### Mean nearest-neighbour distance and density for a set of crystals of two elements

Here we list mean nearest-neighbour distance and density for 12 crystals of two elements. The calculations used CHGNet 0.3.0 and were run in the chgnet package. The mean atomic mass is given by the formula of each crystal. It is not a result of the calculations.

| crystal | structure | mean nearest-neighbour distance (Å) | density (g/cm³) | mean atomic mass (u) |
|---|---|---|---|---|
| AlN | rock salt | 2.0325 | 4.05 | 20.5 |
| TiC | zinc blende | 2.0377 | 3.82 | 29.9 |
| VN | WC type | 2.0620 | 6.26 | 32.5 |
| HfO2 | P2_1/c | 2.0766 | 9.95 | 70.2 |
| SnO2 | Pa-3 | 2.1128 | 7.23 | 50.2 |
| CoGe2 | I4/mcm | 2.5076 | 7.91 | 68.1 |
| GaFe3 | P6_3/mmc | 2.5196 | 8.15 | 59.3 |
| FeRu | CsCl type | 2.5533 | 10.17 | 78.5 |
| Cu3Sn | P6_3/mmc | 2.6304 | 8.83 | 77.3 |
| MgTe2 | Pa-3 | 2.8424 | 5.13 | 93.2 |
| LiCd | Fd-3m | 2.9170 | 5.19 | 59.7 |
| Sr3Ca | Cu3Au type | 4.1775 | 2.44 | 75.7 |

Sorting by mean nearest-neighbour distance roughly sorts by mean atomic mass too. Crystals with a larger mean nearest-neighbour distance mostly have a higher mean atomic mass. One exception is GaFe3. It has a larger mean nearest-neighbour distance than HfO2 (2.5196 Å against 2.0766 Å), but its mean atomic mass is lower (59.3 u against 70.2 u). The largest mean nearest-neighbour distance belongs to Sr3Ca (4.1775 Å). The smallest mean nearest-neighbour distance belongs to AlN (2.0325 Å). VN and HfO2 have nearly the same mean nearest-neighbour distance (2.0620 Å and 2.0766 Å). Their mean atomic mass differs clearly: 32.5 u against 70.2 u.